## Distance to the site's neighbours, maximum gap near the Fermi level and change in volume per atom across point defects in crystals that contain lithium

The following table gives distance to the site's neighbours, maximum gap near the Fermi level and change in volume per atom for 8 point defects in crystals that contain lithium. The values were obtained from PBEsol calculations performed with the unnamed plane-wave code.

```
crystal      crystal structure                                                               defect  mean distance to neighbours (Å)  max. gap near the Fermi level (eV)  change in volume (%)
Li2PNO2                 Cmc2_1                                                              12.5% C                            1.723                                4.06                  1.11
LiGeBO4                    I-4  Mg-doped, −1.2% biaxial strain in the (001) plane, cell of 56 atoms                            1.977                                4.37                  0.92
Li2ScInO4                I-4m2                                           Na-doped, cell of 32 atoms                            2.245                                2.90                  1.78
NaLi4F5                 I4/mmm                                           Zn-doped, cell of 50 atoms                            2.260                                5.05                  4.02
KNaLi6Pb2O8                 P1                                           Ag-doped, cell of 36 atoms                            2.268                                1.29                  2.84
Li2In2SeS3                  C2                                                               25% Sn                            2.610                                1.22                  1.50
Li3P                  P6_3/mmc   Zn-doped, +2% biaxial strain in the (0001) plane, cell of 72 atoms                            2.674                                0.50                 -0.09
NaLiAg2Cl4                Pmm2                                           Ca-doped, cell of 32 atoms                            2.727                                1.74                  3.75
```

In terms of maximum gap near the Fermi level, Zn-doped NaLi4F5 (5.05 eV) and Zn-doped Li3P (0.50 eV) mark the two ends of the range. Crystals with a larger maximum gap near the Fermi level tend to have a smaller distance to the site's neighbours. The tendency does not hold for Zn-doped NaLi4F5 compared with Li2PNO2 with 12.5% C. Although the maximum gap near the Fermi level of Zn-doped NaLi4F5 is larger, 5.05 eV as opposed to 4.06 eV, its distance to the site's neighbours of 2.260 Å is larger than the 1.723 Å of Li2PNO2 with 12.5% C.